Crystals of space group Cmmm: shear modulus and Debye temperature

This table holds shear modulus and Debye temperature of 9 crystals of space group Cmmm. Each value is a PBEsol result from the unnamed code.

```
crystal	shear modulus (GPa)	elastic Debye temperature (K)
InWO4	80.1	451.1
WMoSi4	195.6	676.8
TiNbAl6	102.1	660.6
VWSi4	169.1	667.2
V5Ru	67.3	424.8
YSc4GaN6	140.8	767.6
ZrHfCo4Si4	117.5	543.4
TaCo2Mo	84.4	368.8
CoIr2Sn3	82.6	330.1
```

Crystals with a higher shear modulus mostly have a higher Debye temperature as well. The tendency does not always hold. For TaCo2Mo, the shear modulus is higher than for InWO4 (84.4 GPa against 80.1 GPa), and still its Debye temperature is lower (368.8 K against 451.1 K). Of all entries, WMoSi4 shows the highest shear modulus (195.6 GPa) and V5Ru the lowest (67.3 GPa).